**A table of net spin moment per atom, formation energy and lattice parameter a for crystals of space group P6_422**

The following table collects net spin moment per atom, formation energy and lattice parameter a for 7 crystals of space group P6_422. These are calculated values, obtained with PBE using VASP.

| crystal | net moment per atom (μB) | formation energy (eV/atom) | a (Å) |
|---|---|---|---|
| MgNi3B2 | 0.000 | -0.39 | 4.877 |
| AlCo3B2 | 0.113 | -0.32 | 4.770 |
| MgFe3B2 | 0.832 | -0.24 | 4.925 |
| MgMn2NiB2 | 0.803 | -0.17 | 4.996 |
| Fe3AgB2 | 0.989 | -0.02 | 4.982 |
| MgCo3C2 | 0.000 | 0.06 | 4.884 |
| MgNi3C2 | 0.000 | 0.24 | 4.739 |

If we compare the lattice parameter a with the net spin moment per atom, we see a general tendency for a larger lattice parameter a to come with a larger net spin moment per atom. An exception is MgCo3C2. Its lattice parameter a (4.884 Å) is larger than that of AlCo3B2 (4.770 Å), while its net spin moment per atom (0.000 μB) is smaller than that of AlCo3B2 (0.113 μB).